Calculated density, formation energy, mean nearest-neighbour distance and minimum direct gap of crystals that contain lead

For 9 crystals that contain lead, the table gives the density, formation energy, mean nearest-neighbour distance and minimum direct gap obtained from PBEsol calculations in VASP. Whether every one of these crystals can actually be made is not something these calculations can show. Some of them exist only on paper.

```
crystal	density (g/cm³)	formation energy (eV/atom)	mean nearest-neighbour distance (Å)	minimum direct gap (eV)
Sr3Hf2PbO9 (P-3m1)	7.598	-2.888	2.22	3.39
Sr2ZrPbO6 (I4/m)	6.667	-2.605	2.19	2.37
SrZrTiPbO6 (P4mm)	6.674	-2.903	2.08	2.26
CdGePbSe4 (I-4)	5.544	-0.326	2.50	1.74
Ca2HfPbO6 (P4/mmm)	6.651	-2.443	2.21	1.63
LaPb2BiO6 (R-3)	8.684	-1.681	2.23	1.61
Rb2PbCl6 (Fm-3m)	3.704	-1.355	2.77	1.16
PbTe (P6_3/mmc)	6.699	-0.236	3.14	1.03
Pb5Te4Se (I4/mmm)	8.318	-0.394	3.15	0.39
```

Among these crystals, LaPb2BiO6 has the highest density, at 8.684 g/cm³, while Rb2PbCl6 has the lowest, at 3.704 g/cm³. No clear link between the mean nearest-neighbour distance and the density appears among these crystals. Although the mean nearest-neighbour distance of Ca2HfPbO6 (2.21 Å) is close to that of LaPb2BiO6 (2.23 Å), the densities are clearly apart, 6.651 g/cm³ and 8.684 g/cm³.